### Overview of shear modulus and Poisson's ratio in crystals of three elements

The following 11 crystals of three elements were calculated with SevenNet-l3i5 in SevenNet. The table gives their shear modulus and Poisson's ratio.

```json
[
  {"crystal": "NaLiS", "structure": "half-Heusler", "shear modulus (GPa)": 12, "Poisson's ratio": 0.34},
  {"crystal": "MnAl3Ni4", "structure": "Im-3m", "shear modulus (GPa)": 35, "Poisson's ratio": 0.40},
  {"crystal": "Ta2CoRu", "structure": "P4/mmm", "shear modulus (GPa)": 25, "Poisson's ratio": 0.45},
  {"crystal": "MnCoS", "structure": "P-43m", "shear modulus (GPa)": 23, "Poisson's ratio": 0.43},
  {"crystal": "AlB3P4", "structure": "P-43m", "shear modulus (GPa)": 85, "Poisson's ratio": 0.30},
  {"crystal": "In2SnTe", "structure": "I-42d", "shear modulus (GPa)": 6, "Poisson's ratio": 0.41},
  {"crystal": "FeCo2Ni", "structure": "I4/mmm", "shear modulus (GPa)": 95, "Poisson's ratio": 0.30},
  {"crystal": "MgHf4Pt", "structure": "C2/m", "shear modulus (GPa)": 24, "Poisson's ratio": 0.40},
  {"crystal": "CaSnPb2", "structure": "P4/mmm", "shear modulus (GPa)": 8, "Poisson's ratio": 0.41},
  {"crystal": "TiCo6Mo", "structure": "P-6m2", "shear modulus (GPa)": 59, "Poisson's ratio": 0.37},
  {"crystal": "Ru4Si3Ge", "structure": "R3", "shear modulus (GPa)": 53, "Poisson's ratio": 0.33}
]
```

In general, a higher shear modulus goes with a lower Poisson's ratio in this table. The tendency does not hold for Ta2CoRu and NaLiS. Although Ta2CoRu has a higher shear modulus (25 GPa against 12 GPa), its Poisson's ratio is higher (0.45 against 0.34). The largest and smallest values of shear modulus are found for FeCo2Ni (95 GPa) and In2SnTe (6 GPa) respectively.